# Computed volume per atom, longitudinal speed of sound and shear modulus of crystals that contain palladium

In UPET, we ran PET-MAD-S 1.6 calculations on 11 crystals that contain palladium. The table holds the resulting volume per atom, longitudinal speed of sound and shear modulus. Keep in mind that the mean atomic mass is given by the formula. It is not an output of the calculations.

| crystal | mean atomic mass (u) | volume per atom (Å³) | longitudinal speed of sound (km/s) | shear modulus (GPa) |
|---|---|---|---|---|
| Al3Pd4Pb (R3) | 89.23 | 15.95 | 4.511 | 46.51 |
| PdPb4 (Ccce) | 187.04 | 28.00 | 2.265 | 11.84 |
| PdSnS (Pca2_1) | 85.73 | 19.63 | 4.701 | 45.81 |
| Cd3Pd (Cu3Au type) | 110.91 | 18.64 | 3.430 | 23.72 |
| AuPdSn8 (C222) | 125.31 | 24.88 | 3.089 | 18.96 |
| Au2PdPt (P2/m) | 173.86 | 16.28 | 3.445 | 35.56 |
| ScPd3 (Cu3Au type) | 91.05 | 15.69 | 4.751 | 61.47 |
| Pd6SiGe2 (P-6) | 90.21 | 14.80 | 4.497 | 36.23 |
| Ag3Pd3Sn2 (R3m) | 110.04 | 17.30 | 3.652 | 20.92 |
| PdSi (P2_13) | 67.25 | 14.15 | 4.721 | 21.06 |
| AuPdPb8 (C222) | 196.10 | 28.85 | 2.202 | 10.01 |

With 61.47 GPa, the shear modulus of ScPd3 is the highest in this table. The shear modulus of AuPdPb8, 10.01 GPa, is the lowest. On the whole, the longitudinal speed of sound rises with the shear modulus: where the shear modulus is higher, the longitudinal speed of sound is mostly higher too. Pd6SiGe2 and PdSi go against this tendency. The shear modulus is 36.23 GPa for Pd6SiGe2 and 21.06 GPa for PdSi, so it is higher for Pd6SiGe2, but the longitudinal speed of sound of Pd6SiGe2 is lower: 4.497 km/s compared with 4.721 km/s. A further exception appears when Cd3Pd is compared with Ag3Pd3Sn2. The shear modulus of Cd3Pd is higher, at 23.72 GPa versus 20.92 GPa, while the longitudinal speed of sound of Cd3Pd is lower, at 3.430 km/s versus 3.652 km/s. A close shear modulus does not mean a close longitudinal speed of sound. For Ag3Pd3Sn2, the shear modulus is 20.92 GPa and the longitudinal speed of sound 3.652 km/s, for PdSi the shear modulus is 21.06 GPa and the longitudinal speed of sound 4.721 km/s.